Table of mean nearest-neighbour distance and surface energy for films with (110) faces

This entry collects mean nearest-neighbour distance and surface energy for 9 films with (110) faces. None of the values is measured: I calculated all of them in MACE 0.3.16 with MACE-MPA-0+D3(BJ).

```
crystal,crystal structure,film,mean nearest-neighbour distance (Å),surface energy (J/m²)
ZrPdSn(110),half-Heusler,4.5 Å,2.72,1.83
YNiBi(110),half-Heusler,6.8 Å,2.73,1.43
Na2S(110),antifluorite,15.8 Å,2.78,0.64
HfC(110),zinc blende,14.3 Å,2.13,2.28
SiO2(110),C222_1,12.9 Å,1.60,1.77
GaP(110),zinc blende,5.8 Å,2.33,1.01
AlN(110),zinc blende,9.3 Å,1.86,2.65
CsTlICl(110),P4mm,10.2 Å,3.19,0.17
HgS(110),zinc blende,4.2 Å,2.49,0.30
```

The largest mean nearest-neighbour distance in the table belongs to CsTlICl(110) (3.19 Å), the smallest to SiO2(110) (1.60 Å). A higher surface energy mostly goes with a smaller mean nearest-neighbour distance in this table. The mean nearest-neighbour distance of ZrPdSn(110) is larger than that of GaP(110) (2.72 Å against 2.33 Å), even though ZrPdSn(110) has the higher surface energy (1.83 J/m² against 1.01 J/m²).